**Minimum direct gap, density and lattice parameter a of crystals of space group R-3 that contain oxygen**

For 8 crystals of space group R-3 that contain oxygen, the table reports the minimum direct gap, density and lattice parameter a, computed at the PW91 level in VASP. The column of mean atomic mass is computed from composition, not from the calculations.

| crystal | minimum direct gap (eV) | density (g/cm³) | a (Å) | mean atomic mass (u) |
|---|---|---|---|---|
| MgSiO3 | 6.00 | 3.7 | 4.78 | 20 |
| MgTiO3 | 3.50 | 3.8 | 5.09 | 24 |
| MgSnB2O6 | 3.70 | 4.4 | 4.76 | 26 |
| CaSnB2O6 | 4.05 | 4.0 | 4.91 | 28 |
| SrSnB2O6 | 4.11 | 4.4 | 5.00 | 32 |
| BaSnB2O6 | 3.90 | 4.7 | 5.07 | 37 |
| MgSnO3 | 2.79 | 5.4 | 5.32 | 38 |
| SnPbB2O6 | 3.69 | 5.9 | 5.02 | 44 |

Of the crystals listed, MgSnO3 has the largest lattice parameter a (5.32 Å) and MgSnB2O6 the smallest (4.76 Å). In general, a larger lattice parameter a is accompanied by a smaller minimum direct gap, with some exceptions. One case that departs from this is SrSnB2O6, whose lattice parameter a of 5.00 Å exceeds the 4.76 Å of MgSnB2O6, while its minimum direct gap of 4.11 eV is larger than the 3.70 eV of MgSnB2O6. The series MgSnB2O6 4.76 Å, CaSnB2O6 4.91 Å, SrSnB2O6 5.00 Å, BaSnB2O6 5.07 Å shows the lattice parameter a increasing with each substitution further down the group. MgSiO3 and MgSnB2O6 have nearly the same lattice parameter a (4.78 Å and 4.76 Å) but clearly different values of the minimum direct gap (6.00 eV and 3.70 eV).